# Crystals of space group C2/m: calculated formation energies

For 8 crystals of space group C2/m, the table gives the formation energies as we calculate them with LDA, using CP2K. We take the mean atomic mass from the formula, not from the calculations.

```json
[
  {"crystal": "MnBiTe3", "mean atomic mass (u)": 129.3, "formation energy (eV/atom)": -0.0456},
  {"crystal": "Sb2Te3", "mean atomic mass (u)": 125.3, "formation energy (eV/atom)": -0.0617},
  {"crystal": "ZnAg3", "mean atomic mass (u)": 97.2, "formation energy (eV/atom)": -0.0329},
  {"crystal": "Ga2Te2Se", "mean atomic mass (u)": 94.7, "formation energy (eV/atom)": -0.1973},
  {"crystal": "Mg2Zn2SiGeS8", "mean atomic mass (u)": 38.3, "formation energy (eV/atom)": -0.7904},
  {"crystal": "AlGa2Cu3O6", "mean atomic mass (u)": 37.8, "formation energy (eV/atom)": -1.7982},
  {"crystal": "ZrGe3O8", "mean atomic mass (u)": 36.4, "formation energy (eV/atom)": -2.3535},
  {"crystal": "CrMoB8", "mean atomic mass (u)": 23.4, "formation energy (eV/atom)": -0.2596}
]
```

In most cases, a higher mean atomic mass goes with a higher formation energy. AlGa2Cu3O6 and CrMoB8 go against this tendency: AlGa2Cu3O6 has the higher mean atomic mass (37.8 u against 23.4 u), yet its formation energy is lower, -1.7982 eV/atom against -0.2596 eV/atom. ZrGe3O8 gives the lowest formation energy we find in this table, -2.3535 eV/atom, while ZnAg3 gives the highest formation energy, -0.0329 eV/atom.